Results for crystals of two elements: minimum optical phonon frequency, maximum zone-centre phonon frequency without LO shift and volume per atom

The minimum optical phonon frequency, maximum zone-centre phonon frequency without LO shift and volume per atom in this table rest on calculations with PET-MAD-S 1.6 in UPET and cover 11 crystals of two elements. The mean atomic mass does not come from the calculations. It follows from the formula.

```
crystal               min. optical phonon at Γ (cm⁻¹)  mean atomic mass (u)  max. phonon at Γ, no LO shift (cm⁻¹)  volume per atom (Å³)
SiSn (wurtzite)                                  53.7                    73                                339.89                27.395
GaSb (I-4m2)                                     75.0                    96                                143.39                23.438
RuTe2 (Pnnm)                                    104.6                   119                                223.21                23.082
LaAu3 (Fm-3m)                                    63.9                   182                                116.27                22.160
Cd3P2 (P-3m1)                                    59.5                    80                                246.67                21.436
Si7Ge (P-4m2)                                   108.6                    34                                502.50                20.464
Ga2Au (antifluorite)                            134.4                   112                                141.39                18.844
ZnAu2 (cubic Laves)                             -61.5                   153                                245.95                18.737
W2Mo (CdI2 type)                                159.7                   155                                201.87                15.864
Ru3Mo5 (C2/m)                                   -66.1                    98                                246.03                14.872
NiMo (Pmma)                                      87.1                    77                                260.51                12.950
```

The table shows a tendency for the mean atomic mass to be lower when the maximum zone-centre phonon frequency without LO shift is higher. Against the trend, the mean atomic mass of ZnAu2 is higher than that of GaSb, 153 u against 96 u, although its maximum zone-centre phonon frequency without LO shift is higher, 245.95 cm⁻¹ against 143.39 cm⁻¹. The mean maximum zone-centre phonon frequency without LO shift is 167.87 cm⁻¹ for the 3 crystals that contain gold and 270.51 cm⁻¹ for all other entries. A negative value in the phonon table marks an imaginary frequency, and an imaginary frequency shows that the structure is not stable in this form.